### Table of elastic constant C13, density, static permittivity and volume per atom for crystals that contain sodium

The table lists the elastic constant C13, density, static permittivity and volume per atom of 12 crystals that contain sodium. All values were calculated with PBE in VASP.

| crystal | structure | C13 (GPa) | density (g/cm³) | static relative permittivity | volume per atom (Å³) |
|---|---|---|---|---|---|
| NaNbO3 | R3c | 57 | 4.41 | 39.79 | 12.335 |
| NaBiF4 | R-3m | 23 | 5.43 | 20.30 | 15.688 |
| BaNa2MgN2O8 | P-3 | 39 | 3.67 | 12.17 | 11.760 |
| NaAgCl2 | P4/mmm | 23 | 3.74 | 11.50 | 22.399 |
| CsNaF2 | R-3m | 17 | 4.00 | 11.45 | 20.106 |
| NaAgBrCl | R3m | 22 | 4.19 | 10.92 | 24.390 |
| NaAgCl2 | R-3m | 24 | 3.71 | 10.45 | 22.585 |
| Na2HCl | R-3m | 12 | 1.80 | 10.13 | 19.036 |
| Na3I2Cl | P-3m1 | 12 | 3.25 | 8.32 | 30.545 |
| NaCu3SO | R3m | 32 | 3.81 | 7.83 | 18.993 |
| CsNaI2 | P-3m1 | 7 | 3.68 | 7.53 | 46.166 |
| Na3ICl2 | P-3m1 | 13 | 2.77 | 7.45 | 26.685 |

The elastic constant C13 is highest for NaNbO3 and lowest for CsNaI2. The values are 57 GPa and 7 GPa. The table shows a trend. Where the volume per atom is larger, the elastic constant C13 is mostly lower. The trend does not hold for NaAgBrCl and Na2HCl. Volume per atom: 24.390 Å³ for NaAgBrCl, 19.036 Å³ for Na2HCl. Elastic constant C13: 22 GPa for NaAgBrCl, 12 GPa for Na2HCl. So NaAgBrCl has the larger volume per atom, but its elastic constant C13 is higher. NaAgCl2 (R-3m) and CsNaF2 also break the trend. Volume per atom: 22.585 Å³ for NaAgCl2 (R-3m), 20.106 Å³ for CsNaF2. Elastic constant C13: 24 GPa for NaAgCl2 (R-3m), 17 GPa for CsNaF2. So NaAgCl2 (R-3m) has the larger volume per atom but the higher elastic constant C13. For the 3 crystals that contain oxygen, the elastic constant C13 averages 43 GPa. For the remaining crystals it averages 17 GPa.